Table contents: band gap, mean nearest-neighbour distance and density of 11 crystals that contain tellurium, from r2SCAN+rVV10 calculations performed with the unnamed code. The mean atomic mass is not a calculated quantity. It follows directly from the chemical formula.

```
crystal	band gap (eV)	mean nearest-neighbour distance (Å)	mean atomic mass (u)	density (g/cm³)
Hg4Te2SeS (P4/mmm)	0.00	2.91	146.1	9.73
ZnInAsTe (R3m)	0.66	2.53	95.7	5.64
Mg2Cd3Te5 (R3m)	1.61	2.80	102.4	4.98
Nb2WTe2Se2S2 (P3m1)	0.00	2.59	94.1	6.84
Ge4SnTe4Se (R3m)	0.58	2.81	99.9	6.06
AlSiTe (R-3m)	1.14	2.50	60.9	3.73
In5SbTe7Se2 (P3m1)	0.00	2.90	116.5	6.41
Bi4Te3 (R-3m)	0.00	3.09	174.1	8.29
CdCu2SnTe4 (I-42m)	0.19	2.63	108.6	6.07
In4Te3S3 (C2/m)	0.00	2.67	93.8	5.60
Sc4Te2SeS3 (Cm)	0.49	2.66	61.0	4.18
```

A higher density is mostly accompanied by a smaller band gap. CdCu2SnTe4 deviates from this trend: its density (6.07 g/cm³) exceeds that of In4Te3S3 (5.60 g/cm³), yet its band gap (0.19 eV) is larger than that of In4Te3S3 (0.00 eV). For the subset of 4 crystals that contain sulfur, the mean band gap is 0.12 eV. For the remaining crystals it is 0.60 eV. ZnInAsTe and In4Te3S3 have nearly equal density (5.64 g/cm³ and 5.60 g/cm³) but clearly different band gap (0.66 eV and 0.00 eV).